The following table covers 11 silicon vacancies in crystals that contain oxygen. The defect formation energy, maximum atomic spin moment and gap between filled and empty levels given there were calculated in Quantum ESPRESSO 7.5 with PBEsol.

| crystal | crystal structure | defect | defect formation energy (eV) | max. spin moment of an atom (μB) | gap between filled and empty levels (eV) |
|---|---|---|---|---|---|
| Y2Si2O7 | C2/m | Si vacancy, cell of 32 atoms | 14.4 | 0.619 | 0.78 |
| LaNbSi2O8 | I-4m2 | Si vacancy (site 1 of 2), cell of 35 atoms | 11.6 | 0.486 | 0.29 |
| Si3GeO8 | P-4 | Si vacancy (site 2 of 2), cell of 23 atoms | 16.7 | 0.654 | 0.23 |
| SiO2 | P3_121 | Si vacancy, cell of 26 atoms | 7.7 | 0.784 | 0.21 |
| YScSi2O7 | C2 | Si vacancy, cell of 32 atoms | 13.2 | 0.388 | 0.18 |
| Zn2SiO4 | I-42d | Si vacancy, cell of 27 atoms | 14.7 | 0.677 | 0.15 |
| Al2SiO5 | P-1 | Si vacancy (site 1 of 2), cell of 31 atoms | 15.2 | 0.735 | 0.12 |
| ZrSiO4 | I4_1/amd | Si vacancy, cell of 35 atoms | 15.3 | 0.789 | 0.00 |
| ZnSiO3 | C2/m | Si vacancy, cell of 29 atoms | 12.3 | 0.800 | 0.00 |
| SnSiO4 | Cmmm | Si vacancy, cell of 23 atoms | 13.5 | 0.476 | 0.00 |
| MgSiO3 | R3c | Si vacancy, cell of 39 atoms | 13.5 | 0.369 | 0.00 |

I see no clear relation between the gap between filled and empty levels and the maximum atomic spin moment in this table.

I have treated the defects as neutral, and the energies are stated relative to the pure elements, with which atoms are exchanged.